Films with (10-10) faces: surface energy and mean nearest-neighbour distance

This entry gives surface energy and mean nearest-neighbour distance for 10 films with (10-10) faces. The values come from MACE-MPA-0 calculations in MACE.

| crystal | crystal structure | film | surface energy (J/m²) | mean nearest-neighbour distance (Å) |
|---|---|---|---|---|
| TiVC2(10-10) | R-3m | 4.3 Å | 3.62 | 1.9643 |
| HfTa2C3(10-10) | P-3m1 | 11.1 Å | 3.39 | 2.1464 |
| WMoC2(10-10) | P-3m1 | 7.6 Å | 2.79 | 2.1561 |
| TaN(10-10) | NiAs type | 5.1 Å | 1.86 | 2.1258 |
| MoN(10-10) | P6_3/mmc | 4.9 Å | 1.63 | 2.0760 |
| YAuSn(10-10) | P6_3mc | 4.1 Å | 1.06 | 2.8277 |
| ZnCu(10-10) | R-3m | 4.5 Å | 0.95 | 2.4907 |
| CuSn(10-10) | NiAs type | 14.2 Å | 0.63 | 2.6175 |
| PdSb(10-10) | NiAs type | 10.7 Å | 0.57 | 2.7241 |
| Na2Li4InSb(10-10) | R-3m | 4.2 Å | 0.45 | 2.8471 |

TiVC2(10-10) has the highest surface energy in the table, 3.62 J/m². Na2Li4InSb(10-10) has the lowest surface energy, 0.45 J/m². Surface energy and mean nearest-neighbour distance tend to move in opposite directions. Where the surface energy is higher, the mean nearest-neighbour distance is mostly smaller.

An example that breaks the trend is HfTa2C3(10-10), whose surface energy of 3.39 J/m² is higher than the 1.63 J/m² of MoN(10-10), but whose mean nearest-neighbour distance of 2.1464 Å is larger than the 2.0760 Å of MoN(10-10). YAuSn(10-10) and CuSn(10-10) also break the trend. YAuSn(10-10) has the higher surface energy (1.06 J/m² against 0.63 J/m²), but its mean nearest-neighbour distance of 2.8277 Å is larger than the 2.6175 Å of CuSn(10-10).